**Overview of the electronic permittivity and band gap of crystals that contain strontium**

The table below lists the electronic permittivity and band gap of 7 crystals that contain strontium, which I calculated with AM05 in VASP 6.6.1.

```
crystal,structure,electronic relative permittivity,band gap (eV)
SrF2,fluorite,2.2,6.97
Sr2SiO4,I4/mmm,3.8,4.21
BaSrZr2O6,I-42m,4.8,3.52
SrCaO2,P4/mmm,3.9,3.26
SrO,rock salt,3.8,3.23
SrSiO3,cubic perovskite,4.0,2.90
SrTiO3,P4mm,6.2,1.83
```

There is a general tendency for the band gap to be smaller when the electronic permittivity is higher. This does not hold for BaSrZr2O6 and SrO. Although the electronic permittivity of BaSrZr2O6 is higher (4.8 compared with 3.8), its band gap of 3.52 eV is larger than the 3.23 eV of SrO. In this set, the band gap is largest for SrF2 and smallest for SrTiO3.